**Table of gallium-doped crystals with substitution energy, change in volume per atom and distance to the site's neighbours**

Below are substitution energy, change in volume per atom and distance to the site's neighbours for 12 gallium-doped crystals. All numbers come from our own PBEsol calculations in GPAW 26.7.0.

```
crystal	crystal structure	defect	substitution energy (eV)	change in volume (%)	mean distance to neighbours (Å)
TaAlOs2	Heusler	Ga-doped, cell of 32 atoms	0.843	0.1	2.68
CoSi2	fluorite	Ga-doped, cell of 24 atoms	0.829	1.1	2.37
Cd4TeSeS2	P3m1	Ga-doped, cell of 32 atoms	0.616	-0.2	2.47
TaWSi2Ge2	Amm2	Ga-doped, cell of 36 atoms	0.216	0.1	2.70
SiGe2	P3m1	Ga-doped, +4.5% biaxial strain in the (0001) plane, cell of 24 atoms	0.164	0.3	2.49
SiGe	zinc blende	Ga-doped, cell of 32 atoms	0.150	0.4	2.43
SiGe3	P-6m2	Ga-doped, cell of 32 atoms	0.131	0.5	2.43
SiGe7	Amm2	Ga-doped, cell of 32 atoms	0.125	-0.1	2.45
CdSnAs2	I-42d	Ga-doped, cell of 32 atoms	0.084	-1.5	2.48
Si10GeSn5	P2	Ga-doped, cell of 32 atoms	0.012	-1.2	2.44
CsGeBr3	R3m	Ga-doped, cell of 35 atoms	-0.018	-1.4	2.74
Si3Sn	R3m	Ga-doped, cell of 28 atoms	-0.047	-1.7	2.40
```

Among these crystals, Ga-doped CoSi2 shows the largest change in volume per atom (1.1 %), while Ga-doped Si3Sn shows the smallest (-1.7 %). The table shows the change in volume per atom mostly following the substitution energy: higher substitution energy, larger change in volume per atom. Compare Ga-doped Cd4TeSeS2 with Ga-doped SiGe3: the substitution energy of Ga-doped Cd4TeSeS2 is higher (0.616 eV against 0.131 eV), and still its change in volume per atom is smaller, at -0.2 % against 0.5 %.

Each defect is neutral, and its energy counts atoms exchanged with the pure elements.